Calculated change in volume per atom and distance to the site's neighbours of point defects in crystals that contain selenium

The table below lists 7 point defects in crystals that contain selenium with their change in volume per atom and distance to the site's neighbours, all calculated with MACE-MPA-0 in MACE.

```json
[
  {"crystal": "PbSe", "crystal structure": "rock salt", "defect": "25% Bi", "change in volume (%)": -1.016, "mean distance to neighbours (Å)": 3.10},
  {"crystal": "Zn4Cd4Te5Se3", "crystal structure": "Pm", "defect": "25% Ga", "change in volume (%)": -0.868, "mean distance to neighbours (Å)": 2.78},
  {"crystal": "NaCrSe2", "crystal structure": "R-3m", "defect": "Ti-doped, cell of 28 atoms", "change in volume (%)": 0.184, "mean distance to neighbours (Å)": 2.62},
  {"crystal": "Al2CuAsSe2", "crystal structure": "I-4m2", "defect": "Sb-doped, cell of 30 atoms", "change in volume (%)": 1.711, "mean distance to neighbours (Å)": 2.57},
  {"crystal": "GaCuSe2", "crystal structure": "I-42d", "defect": "Nb-doped, cell of 40 atoms", "change in volume (%)": 1.482, "mean distance to neighbours (Å)": 2.54},
  {"crystal": "In2Ni3Se2", "crystal structure": "R-3m", "defect": "Al-doped, cell of 28 atoms", "change in volume (%)": 1.846, "mean distance to neighbours (Å)": 2.44},
  {"crystal": "HfSnSe2S2", "crystal structure": "C2", "defect": "Al-doped, cell of 30 atoms", "change in volume (%)": 0.235, "mean distance to neighbours (Å)": 2.33}
]
```

There is a tendency for the distance to the site's neighbours to be smaller where the change in volume per atom is larger. The trend breaks for Sb-doped Al2CuAsSe2 and Al-doped HfSnSe2S2. Although Sb-doped Al2CuAsSe2 has the larger change in volume per atom of the two (1.711 % and 0.235 %), its distance to the site's neighbours is larger, at 2.57 Å against 2.33 Å. The extremes of the change in volume per atom are Al-doped In2Ni3Se2 at 1.846 % and PbSe with 25% Bi at -1.016 %.